Density of states near the Fermi level and lattice parameter c of crystals of space group Pnnm

Calculations with revPBE in SIESTA 5.4.2 give the density of states near the Fermi level and lattice parameter c of the 7 crystals of space group Pnnm listed here.

| crystal | DOS within 0.2 eV of the Fermi level (states/eV per atom) | c (Å) |
|---|---|---|
| IrS2 | 0.866 | 3.644 |
| NiPb2 | 0.642 | 3.562 |
| PtS2 | 0.473 | 3.694 |
| CuS2 | 0.467 | 3.685 |
| NiSb2 | 0.453 | 3.921 |
| NiAs2 | 0.404 | 3.612 |
| NiP2 | 0.274 | 3.502 |

No consistent pattern links the density of states near the Fermi level to the lattice parameter c in these data. A steady rise in lattice parameter c is seen in NiP2 3.502 Å, NiAs2 3.612 Å, NiSb2 3.921 Å, where one element moves down its group and the rest stays unchanged. Of the crystals in the table, NiSb2 has the largest lattice parameter c at 3.921 Å, and NiP2 has the smallest, at 3.502 Å.